Crystals that contain sodium and their calculated band gap, mean nearest-neighbour distance and density

Listed below are the band gap, mean nearest-neighbour distance and density of 15 crystals that contain sodium, as calculated in GPAW 26.7.0 with r2SCAN. Whereas the other quantities were calculated, the mean atomic mass is fixed by the chemical formula.

| crystal | structure | band gap (eV) | mean atomic mass (u) | mean nearest-neighbour distance (Å) | density (g/cm³) |
|---|---|---|---|---|---|
| Cs2NaYF6 | Fm-3m | 8.100 | 49.2 | 2.393 | 4.45 |
| K2NaP | P6_3mc | 0.640 | 33.0 | 3.039 | 1.74 |
| NaCaBr3 | cubic perovskite | 3.793 | 60.6 | 3.058 | 2.79 |
| NaO | CsCl type | 0.000 | 19.5 | 2.434 | 2.92 |
| Na2MgPb | P6_3/mmc | 0.000 | 69.4 | 3.139 | 4.06 |
| Na3P | Fm-3m | 1.279 | 25.0 | 2.999 | 2.00 |
| NaGe3 | Cu3Au type | 0.000 | 60.2 | 3.001 | 5.23 |
| NaHgH3 | cubic perovskite | 0.000 | 45.3 | 2.145 | 6.05 |
| Cs2NaAgF6 | Fm-3m | 0.000 | 51.1 | 2.334 | 4.86 |
| Cs3KNa4Se4 | P-43m | 1.965 | 70.5 | 3.293 | 3.05 |
| BaNaF3 | cubic perovskite | 6.791 | 43.5 | 2.284 | 4.81 |
| Na5Ag3Se4 | P-43m | 0.992 | 62.9 | 2.830 | 4.41 |
| Na3LiI4 | Pm-3m | 4.527 | 72.9 | 3.188 | 3.74 |
| CsNaSe | half-Heusler | 1.965 | 78.3 | 3.408 | 3.20 |
| NaLiCl2 | P4/mmm | 6.426 | 25.2 | 2.697 | 2.13 |

On the whole, the mean atomic mass is higher where the mean nearest-neighbour distance is larger. Compared with Cs2NaAgF6, Na3P has the larger mean nearest-neighbour distance (2.999 Å against 2.334 Å) and nevertheless the lower mean atomic mass (25.0 u against 51.1 u), contrary to the tendency. K2NaP and NaCaBr3 have nearly the same mean nearest-neighbour distance (3.039 Å and 3.058 Å), yet their mean atomic mass differs clearly (33.0 u against 60.6 u).